### Table of density of states near the Fermi level, work function and mean nearest-neighbour distance for films that contain carbon

The table lists density of states near the Fermi level, work function and mean nearest-neighbour distance for 11 films that contain carbon, calculated with PBEsol in the unnamed code.

| crystal | crystal structure | film | DOS within 0.2 eV of the Fermi level (states/eV per atom) | work function (eV) | mean nearest-neighbour distance (Å) |
|---|---|---|---|---|---|
| Ta7P2C5(11-20) | – | 11 Å, P at the surface | 0.73 | 4.44 | 2.249 |
| Ta2Nb3CN4(110) | I4/mmm | 6.6 Å | 0.59 | 3.27 | 2.112 |
| Ta2VC3(001) | Immm | 9.2 Å | 0.56 | 4.00 | 2.108 |
| TiMoC2(11-20) | P-6m2 | 7.1 Å | 0.54 | 4.07 | 2.009 |
| NbW2CN2(100) | C2 | 12.1 Å | 0.35 | 3.73 | 2.120 |
| Ti3CN2(100) | C2/m | 13.5 Å | 0.34 | 3.67 | 2.059 |
| MoGeC2(11-20) | P3m1 | 8.0 Å | 0.33 | 4.56 | 1.937 |
| Si13Ge2C5(11-20) | – | 8 Å, Ge at the surface | 0.27 | 4.46 | 2.002 |
| SiC3N4(010) | – | 11 Å, Si at the surface | 0.22 | 5.27 | 1.450 |
| ZrTi2C3(001) | – | 13 Å, Zr at the surface | 0.20 | 3.67 | 2.135 |
| GeC3N4(010) | – | 11 Å, Ge at the surface | 0.19 | 4.87 | 1.489 |

Mean nearest-neighbour distance and work function tend to move in opposite directions in this table. Ta7P2C5(11-20) and Ti3CN2(100) deviate from this tendency. Ta7P2C5(11-20) has the larger mean nearest-neighbour distance of the two (2.249 Å against 2.059 Å), yet its work function is larger than that of Ti3CN2(100) (4.44 eV against 3.67 eV). For the subset of 3 crystals that contain germanium, the average work function is 4.63 eV. The complementary subset averages 4.01 eV. Work function ranges from 3.27 eV for Ta2Nb3CN4(110) to 5.27 eV for SiC3N4(010).